The 14 crystals of space group Imma in the table are listed with their formation energies. These were obtained from calculations with PBEsol in SIESTA. The mean atomic mass comes from the formula alone, not from the calculations.

```
crystal    formation energy (eV/atom)  mean atomic mass (u)
LiMg2O4                        -1.725                 17.08
LiCo2O4                        -1.340                 26.97
Ge2SiN4                        -0.596                 32.77
ScInN2                         -1.153                 46.95
LuAlO3                         -3.397                 49.99
PdMoS4                         -0.407                 55.10
LiTaGaS4                       -1.071                 55.12
TiTaAl4                        -0.329                 56.12
AlCuRu                         -0.071                 63.87
ZrHfSi2S2                      -1.396                 65.00
MgCuAg                         -0.081                 65.24
PdWS4                          -0.389                 69.75
TiIn                           -0.142                 81.34
LaZn2                          -0.304                 89.89
```

A higher mean atomic mass generally goes with a higher formation energy. ZrHfSi2S2 and Ge2SiN4 run against this tendency. ZrHfSi2S2 has the higher mean atomic mass, 65.00 u against 32.77 u, but its formation energy, -1.396 eV/atom, is lower than the -0.596 eV/atom of Ge2SiN4. Likewise, LuAlO3 has a higher mean atomic mass than LiCo2O4 (49.99 u vs. 26.97 u) and nevertheless a lower formation energy (-3.397 eV/atom vs. -1.340 eV/atom). The formation energy ranges from -3.397 eV/atom for LuAlO3 to -0.071 eV/atom for AlCuRu.